# Sulfur-doped crystals that contain arsenic: calculated distance to the site's neighbours, maximum gap near the Fermi level and change in volume per atom

The distance to the site's neighbours, maximum gap near the Fermi level and change in volume per atom shown here for 8 sulfur-doped crystals that contain arsenic were obtained by calculation, with PBEsol as the method and VASP 6.6.1 as the program.

\begin{tabular}{lrrrrr}
\hline
crystal & crystal structure & defect & mean distance to neighbours (Å) & max. gap near the Fermi level (eV) & change in volume (\%) \\
\hline
AlInAsP & R3m & S-doped, +3\% biaxial strain in the (0001) plane, cell of 28 atoms & 2.598 & 0.515 & 0.0 \\
K2Mg2SbAs & C2/c & S-doped, cell of 24 atoms & 2.624 & 1.090 & 1.1 \\
Al2InAsP2 & P3m1 & S-doped, cell of 24 atoms & 2.460 & 0.339 & -0.4 \\
Al6SbAsP4 & Cm & S-doped, cell of 36 atoms & 2.442 & 0.862 & -0.2 \\
Al4SbAs2P & Pmm2 & S-doped, cell of 32 atoms & 2.452 & 0.512 & -0.4 \\
BeSiAs2 & I-42d & S-doped, cell of 32 atoms & 2.265 & 0.711 & -1.1 \\
AlGa2AsP2 & P3m1 & S-doped, cell of 24 atoms & 2.459 & 0.873 & 0.7 \\
AlIn2AsP2 & I-4m2 & S-doped, cell of 30 atoms & 2.606 & 0.869 & -0.3 \\
\hline
\end{tabular}

The largest maximum gap near the Fermi level in the table belongs to S-doped K2Mg2SbAs, at 1.090 eV, and the smallest to S-doped Al2InAsP2, at 0.339 eV. On the whole, crystals with a larger change in volume per atom also have a larger maximum gap near the Fermi level, though the pattern is not without exceptions. One exception is S-doped AlInAsP compared with S-doped AlIn2AsP2. Although the change in volume per atom of S-doped AlInAsP is larger, at 0.0 % against -0.3 %, its maximum gap near the Fermi level of 0.515 eV is smaller than the 0.869 eV of S-doped AlIn2AsP2.